The band gaps listed here for 10 crystals of two elements are calculated values (RPBE, VASP 6.6.1). Before the property calculations, each structure was relaxed with PBEsol. Unlike the other columns, the mean atomic mass is fixed by the formula alone.

| crystal | mean atomic mass (u) | band gap (eV) |
|---|---|---|
| ZrFe2 (cubic Laves) | 67.64 | 0.000 |
| SnO2 (Pa-3) | 50.24 | 0.948 |
| Sc2O3 (R3m) | 27.58 | 3.075 |
| GeO2 (P6_222) | 34.88 | 3.133 |
| AuSn4 (Ccce) | 134.36 | 0.000 |
| TaAs2 (C2/m) | 110.26 | 0.000 |
| TiO2 (Pbca) | 26.62 | 2.365 |
| Nb2C (Pnma) | 65.94 | 0.000 |
| Mn5Si3 (P6_3/mcm) | 44.87 | 0.000 |
| Ta3N5 (Cmcm) | 76.61 | 1.227 |

- Averaged over the 4 crystals that contain oxygen, the band gap is 2.380 eV, against 0.205 eV for the rest.
- In this table, a higher mean atomic mass usually comes with a smaller band gap.
- The tendency fails for Ta3N5 compared with Mn5Si3. Its mean atomic mass is higher (76.61 u against 44.87 u), but its band gap is larger (1.227 eV against 0.000 eV).
- Compared with TiO2, GeO2 too combines a higher mean atomic mass (34.88 u against 26.62 u) with a larger band gap (3.133 eV against 2.365 eV).